Formation energy and transverse speed of sound of crystals that contain barium

Here we look at 12 crystals that contain barium. Their formation energy and transverse speed of sound were calculated in UPET with PET-OMAD-S, and the table below shows the results.

\begin{tabular}{lrrr}
\hline
crystal & structure & formation energy (eV/atom) & transverse speed of sound (km/s) \\
\hline
BaMg2N2 & P2/m & -0.399 & 3.25 \\
Ba3Si2 & P4\_32\_12 & -0.408 & 1.84 \\
BaLi4N2 & I4\_1/amd & -0.456 & 2.71 \\
BaIn2 & P4/nmm & -0.466 & 1.43 \\
Ba2GeSn5 & Amm2 & -0.486 & 1.61 \\
BaSrCd4As4 & C2/m & -0.620 & 2.10 \\
BaPb3Te4 & Pm-3m & -0.683 & 1.56 \\
BaZnPdAs2 & C2/m & -0.690 & 1.81 \\
BaMg2BiAs & C2/m & -0.768 & 2.25 \\
Ba3GeSe4 & P4/mmm & -1.470 & 2.03 \\
Ba3Zr2Te3S4 & I4mm & -1.538 & 1.83 \\
Ba3PbSe4 & Pm-3m & -1.642 & 1.89 \\
\hline
\end{tabular}

As for the transverse speed of sound, the two ends of the range are marked by BaMg2N2 with 3.25 km/s and by BaIn2 with 1.43 km/s. Knowing the formation energy of a crystal here tells you little about its transverse speed of sound, since the two show no clear connection.